**Maximum shift of a host atom, defect formation energy and outward shift of the neighbours of scandium vacancies**

The table lists maximum shift of a host atom, defect formation energy and outward shift of the neighbours for 9 scandium vacancies. All values were calculated with MACE-MPA-0 in MACE 0.3.16.

| crystal | crystal structure | defect | max. shift of a host atom (Å) | defect formation energy (eV) | mean outward shift of neighbours (Å) |
|---|---|---|---|---|---|
| ScGaIn2O6 | R3 | Sc vacancy, cell of 39 atoms | 0.208 | 11.8 | 0.15 |
| Sc2ZnO4 | R3m | Sc vacancy (5-fold site), cell of 27 atoms | 0.558 | 11.4 | 0.17 |
| LaSc2GaO6 | R3 | Sc vacancy (site 2 of 2), cell of 39 atoms | 0.367 | 11.3 | 0.30 |
| Sc5AlN6 | P2/m | Sc vacancy (site 2 of 3), cell of 23 atoms | 0.123 | 8.6 | 0.10 |
| YScAlN3 | C2/m | Sc vacancy (site 1 of 2), cell of 35 atoms | 0.167 | 6.2 | 0.14 |
| ScInN2 | P3m1 | Sc vacancy (site 2 of 3), cell of 35 atoms | 0.159 | 6.0 | 0.16 |
| ScAl3C3 | P6_3/mmc | Sc vacancy, cell of 55 atoms | 0.161 | 5.6 | 0.09 |
| Sc2PBr3 | P4/mmm | Sc vacancy, cell of 23 atoms | 0.166 | 3.6 | 0.08 |
| Sc3Ga8Au3 | Immm | Sc vacancy (18-fold site), cell of 27 atoms | 0.056 | 2.2 | −0.02 |

The Sc vacancy in Sc2ZnO4 has the largest maximum shift of a host atom in the table, 0.558 Å. The Sc vacancy in Sc3Ga8Au3 has the smallest, 0.056 Å. The table shows a tendency: a larger outward shift of the neighbours goes mostly with a larger maximum shift of a host atom. The tendency does not always hold. For the Sc vacancy in Sc5AlN6, the outward shift of the neighbours is larger than for the Sc vacancy in Sc2PBr3 (0.10 Å against 0.08 Å), and still its maximum shift of a host atom is smaller (0.123 Å against 0.166 Å). Of the crystals listed, 3 contain oxygen. For them the maximum shift of a host atom averages 0.378 Å. The remaining crystals average 0.139 Å. All defects here are neutral, and atoms are exchanged with the pure elements.